**Calculated maximum atomic spin moment and effective electron mass for crystals that contain manganese**

Here are 11 crystals that contain manganese with their maximum atomic spin moment and effective electron mass. These values come from PBEsol calculations run in Quantum ESPRESSO 7.5. Only the mean atomic mass is not a result of the calculations, since it is just the formula weight divided by the number of atoms.

```
crystal             max. spin moment of an atom (μB)  electron mass (mₑ)  mean atomic mass (u)
Rb2MnF4 (I4/mmm)                               4.094                0.48                    43
MnSO4 (Cmcm)                                   4.093                1.71                    25
MnCdS2 (R3m)                                   4.079                0.08                    58
MnCdSe2 (Cm)                                   4.034                0.15                    81
MnCd2S3 (Imm2)                                 4.021                0.08                    63
Ta2MnO6 (P4_2/mnm)                             3.963                1.36                    57
VMnCuO4 (Cmcm)                                 3.841                1.60                    33
Mn3O4 (Fdd2)                                   3.554                1.51                    33
MgMn2O4 (Fddd)                                 3.062                0.98                    28
NaMnO2 (P2/c)                                  3.015                1.60                    27
Sr3VMnO8 (R3m)                                 1.376                1.79                    38
```

With a mean atomic mass of 58 u for MnCdS2 and 57 u for Ta2MnO6, the two are close in that respect, yet the effective electron mass is quite different (0.08 mₑ versus 1.36 mₑ). There is a general tendency for the effective electron mass to be smaller when the mean atomic mass is higher, but it is a tendency, not a strict rule. Sr3VMnO8 and MgMn2O4 go against the trend. The mean atomic mass is higher for Sr3VMnO8 (38 u versus 28 u), but the effective electron mass of Sr3VMnO8 (1.79 mₑ) is larger than that of MgMn2O4 (0.98 mₑ). Among the 7 crystals that contain oxygen, the mean effective electron mass is 1.51 mₑ. The remaining crystals give 0.20 mₑ.